## Calculated bulk modulus and Young's modulus of crystals of four elements

For each of 18 crystals of four elements, the table gives the bulk modulus and Young's modulus as calculated with MACE-MPA-0 in MACE 0.3.16.

```json
[
  {"crystal": "Ni3Cu2Ag3Sn4 (P2/m)", "bulk modulus (GPa)": 67, "Young's modulus (GPa)": 47.8},
  {"crystal": "BaInAuAs2 (P3m1)", "bulk modulus (GPa)": 42, "Young's modulus (GPa)": 48.2},
  {"crystal": "Na4Bi3SbSe8 (R-3m)", "bulk modulus (GPa)": 34, "Young's modulus (GPa)": 48.2},
  {"crystal": "BaLiCuO2 (Imma)", "bulk modulus (GPa)": 63, "Young's modulus (GPa)": 58.0},
  {"crystal": "Li4Fe4BiAs3 (P4mm)", "bulk modulus (GPa)": 50, "Young's modulus (GPa)": 65.1},
  {"crystal": "AlGa6InAs8 (Pm)", "bulk modulus (GPa)": 62, "Young's modulus (GPa)": 75.6},
  {"crystal": "Sc2AlGaS6 (R3)", "bulk modulus (GPa)": 84, "Young's modulus (GPa)": 84.7},
  {"crystal": "Na6BiSbO8 (P2)", "bulk modulus (GPa)": 61, "Young's modulus (GPa)": 97.4},
  {"crystal": "Zr2HfSi3C6 (P31m)", "bulk modulus (GPa)": 162, "Young's modulus (GPa)": 110.3},
  {"crystal": "ScGa3Cu4O8 (P-3m1)", "bulk modulus (GPa)": 124, "Young's modulus (GPa)": 117.7},
  {"crystal": "Sc2SiSnO7 (Cm)", "bulk modulus (GPa)": 117, "Young's modulus (GPa)": 121.1},
  {"crystal": "KNb2BiO6 (Pmm2)", "bulk modulus (GPa)": 114, "Young's modulus (GPa)": 139.4},
  {"crystal": "LuScTi2O6 (P-3m1)", "bulk modulus (GPa)": 178, "Young's modulus (GPa)": 156.9},
  {"crystal": "Mg8ZnCdO10 (P2/m)", "bulk modulus (GPa)": 148, "Young's modulus (GPa)": 219.7},
  {"crystal": "FeNi5PdRe (P4/mmm)", "bulk modulus (GPa)": 204, "Young's modulus (GPa)": 236.4},
  {"crystal": "TaWSi2Ge2 (P4mm)", "bulk modulus (GPa)": 175, "Young's modulus (GPa)": 297.9},
  {"crystal": "TiTaNb2Re4 (P2/m)", "bulk modulus (GPa)": 298, "Young's modulus (GPa)": 305.9},
  {"crystal": "Zr2HfTi3N6 (Cm)", "bulk modulus (GPa)": 254, "Young's modulus (GPa)": 339.6}
]
```

Extremes of bulk modulus: maximum 298 GPa (TiTaNb2Re4), minimum 34 GPa (Na4Bi3SbSe8). The table shows a broad positive relation between Young's modulus and bulk modulus: a higher Young's modulus usually accompanies a higher bulk modulus. The trend does not hold for Li4Fe4BiAs3 relative to Ni3Cu2Ag3Sn4: Young's modulus 65.1 GPa against 47.8 GPa, bulk modulus 50 GPa against 67 GPa. The crystal with the higher Young's modulus thus has the lower bulk modulus.